Project table of point defects in crystals that contain aluminium with distance to the site's neighbours, density of states near the Fermi level and change in volume per atom

For this entry we calculated the distance to the site's neighbours, density of states near the Fermi level and change in volume per atom of 12 point defects in crystals that contain aluminium, using HSEsol as implemented in the unnamed plane-wave code.

| crystal | crystal structure | defect | mean distance to neighbours (Å) | DOS within 0.4 eV of the Fermi level (states/eV per atom) | change in volume (%) |
|---|---|---|---|---|---|
| Al2WMo5 | P-4m2 | Mn-doped, cell of 32 atoms | 2.81 | 0.4 | -1.1 |
| AlRu | CsCl type | Cr-doped, cell of 32 atoms | 2.51 | 0.5 | -0.4 |
| TiAl3 | Cu3Au type | Zn-doped, cell of 32 atoms | 2.77 | 0.4 | -0.4 |
| Nb2AlMo2C3 | P6_3/mmc | 6.25% W | 2.06 | 0.3 | 0.0 |
| AlPt3 | P4/mbm | 25% Zn | 2.67 | 0.4 | 0.0 |
| Nb4Al3 | P6/mmm | Hf-doped, cell of 28 atoms | 3.06 | 0.6 | 0.8 |
| NbAl3 | I4/mmm | Hg-doped, cell of 36 atoms | 2.84 | 0.2 | 1.0 |
| ZrAl2Ga | I4/mmm | Sn-doped, cell of 36 atoms | 2.96 | 0.2 | 1.0 |
| AlCo2Si2 | P-3m1 | Cu-doped, cell of 30 atoms | 2.48 | 0.2 | 1.2 |
| Ti2AlC | P6_3/mmc | 25% Sn | 2.98 | 0.3 | 1.7 |
| AlPt | P2_13 | 12.5% Mn | 2.71 | 0.2 | 1.7 |
| Al3Rh2Ru | P4/mmm | Pb-doped, cell of 24 atoms | 2.64 | 0.2 | 3.3 |

Of all the entries, Hf-doped Nb4Al3 has the largest distance to the site's neighbours, at 3.06 Å, and Nb2AlMo2C3 with 6.25% W has the smallest, at 2.06 Å. Knowing the distance to the site's neighbours of a crystal here does not tell you much about its density of states near the Fermi level. Although Mn-doped Al2WMo5 and Hg-doped NbAl3 are close in distance to the site's neighbours (2.81 Å and 2.84 Å), they are well apart in density of states near the Fermi level (0.4 states/eV per atom and 0.2 states/eV per atom).